# Calculated maximum zone-centre phonon frequency without LO shift, band gap and density of crystals that contain sulfur

The table lists the maximum zone-centre phonon frequency without LO shift, band gap and density of 10 crystals that contain sulfur, calculated with PBEsol in GPAW. Only the mean atomic mass comes from the formula. It is not an outcome of the calculations.

| crystal | structure | max. phonon at Γ, no LO shift (cm⁻¹) | band gap (eV) | mean atomic mass (u) | density (g/cm³) |
|---|---|---|---|---|---|
| HfTiSe2S2 | C2 | 407.9 | 1.3 | 75 | 4.532 |
| CdAg2S2 | P-3m1 | 251.9 | 0.0 | 78 | 6.813 |
| HfS | WC type | 324.2 | 0.0 | 105 | 10.462 |
| VBS4 | I-4 | 578.4 | 0.5 | 32 | 2.723 |
| Pb2TeS | P-4m2 | 177.4 | 0.0 | 144 | 5.978 |
| Li2GaInS4 | I-42m | 389.6 | 2.0 | 41 | 3.214 |
| Hg2SeS | I-42d | 263.0 | 0.0 | 128 | 7.795 |
| CsTlP2S6 | Imm2 | 636.4 | 1.6 | 59 | 3.671 |
| Ge4TeSeS2 | Cm | 235.7 | 0.2 | 70 | 5.358 |
| ZrS2 | P4_2/nmc | 368.7 | 0.7 | 52 | 4.303 |

On the whole, a larger band gap goes with a higher maximum zone-centre phonon frequency without LO shift. Ge4TeSeS2 and HfS depart from this pattern. The band gap is larger for Ge4TeSeS2 (0.2 eV) than for HfS (0.0 eV), yet the maximum zone-centre phonon frequency without LO shift of Ge4TeSeS2, at 235.7 cm⁻¹, is lower than the 324.2 cm⁻¹ found for HfS. With 636.4 cm⁻¹, CsTlP2S6 has the highest maximum zone-centre phonon frequency without LO shift of all, while the maximum zone-centre phonon frequency without LO shift of Pb2TeS, 177.4 cm⁻¹, is the lowest in the table. Calculations with PBEsol generally yield band gaps smaller than the measured ones. The calculations say nothing about whether each of these crystals can be made. Some of them have so far existed only on paper.